### Elastic constant C33, effective hole mass and Poisson's ratio calculated for crystals that contain gallium

We report here the elastic constant C33, effective hole mass and Poisson's ratio of 8 crystals that contain gallium, as calculated at the r2SCAN level in the unnamed plane-wave code. Not all of the crystals listed need be obtainable in practice. Calculations such as these do not address that question, and some of the structures exist only on paper.

```json
[
  {"crystal": "Ga2MoO6", "structure": "P4_2/mnm", "C33 (GPa)": 452.3, "hole mass (mₑ)": 1.71, "Poisson's ratio": 0.2962},
  {"crystal": "MnGaInTe4", "structure": "I-4", "C33 (GPa)": 42.0, "hole mass (mₑ)": 0.26, "Poisson's ratio": 0.2659},
  {"crystal": "AlGaIn4N6", "structure": "P3m1", "C33 (GPa)": 289.2, "hole mass (mₑ)": 0.24, "Poisson's ratio": 0.3131},
  {"crystal": "GaInHgTe4", "structure": "I-4", "C33 (GPa)": 41.1, "hole mass (mₑ)": 0.22, "Poisson's ratio": 0.2719},
  {"crystal": "AlGaBAs3", "structure": "P3m1", "C33 (GPa)": 206.0, "hole mass (mₑ)": 0.17, "Poisson's ratio": 0.2315},
  {"crystal": "GaInAsP", "structure": "P-4m2", "C33 (GPa)": 109.2, "hole mass (mₑ)": 0.14, "Poisson's ratio": 0.2627},
  {"crystal": "Al3GaIn2Sb6", "structure": "P3m1", "C33 (GPa)": 110.0, "hole mass (mₑ)": 0.13, "Poisson's ratio": 0.2637},
  {"crystal": "GaAlSb2", "structure": "P3m1", "C33 (GPa)": 120.4, "hole mass (mₑ)": 0.12, "Poisson's ratio": 0.2472}
]
```

Broadly speaking, the Poisson's ratio follows the effective hole mass: where one is larger, the other is usually higher. This tendency is not without exceptions. AlGaBAs3 has a larger effective hole mass than Al3GaIn2Sb6 (0.17 mₑ against 0.13 mₑ), yet its Poisson's ratio is lower (0.2315 against 0.2637). Separating the table into the 5 crystals that contain indium and the others gives mean effective hole masses of 0.20 mₑ and 0.67 mₑ respectively. The largest effective hole mass in the table is that of Ga2MoO6 (1.71 mₑ), and the smallest is that of GaAlSb2 (0.12 mₑ).